Below are the density, Debye temperature, longitudinal speed of sound and formation energy for 13 crystals of two elements. All values were calculated with r2SCAN using VASP 6.6.1.

| crystal | structure | density (g/cm³) | elastic Debye temperature (K) | longitudinal speed of sound (km/s) | formation energy (eV/atom) |
|---|---|---|---|---|---|
| NiCu2 | fluorite | 7.79 | 96.62 | 4.237 | 0.4789 |
| Cr2Ga | I4/mmm | 7.88 | 536.43 | 6.726 | 0.1226 |
| Si2Ge | P3m1 | 3.41 | 525.20 | 7.213 | 0.0258 |
| Ni2Mo | Immm | 9.80 | 464.53 | 6.282 | -0.0445 |
| TaTe4 | P4/mcc | 7.58 | 186.46 | 3.025 | -0.2758 |
| Nb3Sb | Pm-3n | 9.05 | 390.55 | 5.730 | -0.3644 |
| PtSi | wurtzite | 9.61 | 135.71 | 3.676 | -0.4154 |
| MoSi2 | I4/mmm | 6.29 | 768.78 | 8.736 | -0.4627 |
| RuP2 | Pnnm | 6.20 | 668.87 | 8.087 | -0.6885 |
| ThAu | Cmcm | 13.65 | 149.75 | 3.080 | -0.6907 |
| ThIr2 | cubic Laves | 18.04 | 264.76 | 4.246 | -0.8879 |
| AlIr | CsCl type | 13.56 | 401.58 | 5.449 | -1.0643 |
| SrCl2 | fluorite | 3.08 | 241.04 | 4.323 | -2.8359 |

- The longitudinal speed of sound ranges from 3.025 km/s for TaTe4 to 8.736 km/s for MoSi2.
- A higher longitudinal speed of sound mostly goes with a higher Debye temperature in this table.
- Compare NiCu2 with TaTe4. The longitudinal speed of sound of NiCu2 is higher (4.237 km/s against 3.025 km/s), while its Debye temperature is lower (96.62 K against 186.46 K).